Calculated values of the minimum direct gaps for 12 crystals of space group R3m are collected in the table. The calculations used LDA in GPAW 26.7.0. The crystal structures were relaxed beforehand with PBE+D3(BJ), a different method from the one used for these values. Unlike the other columns, the mean atomic mass is not calculated but taken from the formula.

```
crystal   minimum direct gap (eV)  mean atomic mass (u)
Ga2TeSe                       0.2                 86.50
BiSbS3                        0.3                 85.38
Bi2Te2Se                      0.3                150.43
Sb2TeSeS                      0.6                 96.43
ZnSiN2                        0.8                 30.37
In2PBr                        1.1                 85.13
LiBiNF                        1.7                 62.23
WS2                           1.9                 82.65
LiPNF                         2.1                 17.73
LiSbNF                        2.1                 40.43
LiAsNF                        2.3                 28.72
LuAgH2F2                      2.5                 53.81
```

A higher mean atomic mass mostly goes with a smaller minimum direct gap in this table. The tendency does not hold for WS2 and ZnSiN2: WS2 has the higher mean atomic mass, 82.65 u against 30.37 u, but a larger minimum direct gap, 1.9 eV against 0.8 eV. Splitting the table, the 5 crystals that contain fluorine give a mean minimum direct gap of 2.1 eV and the remaining ones 0.7 eV.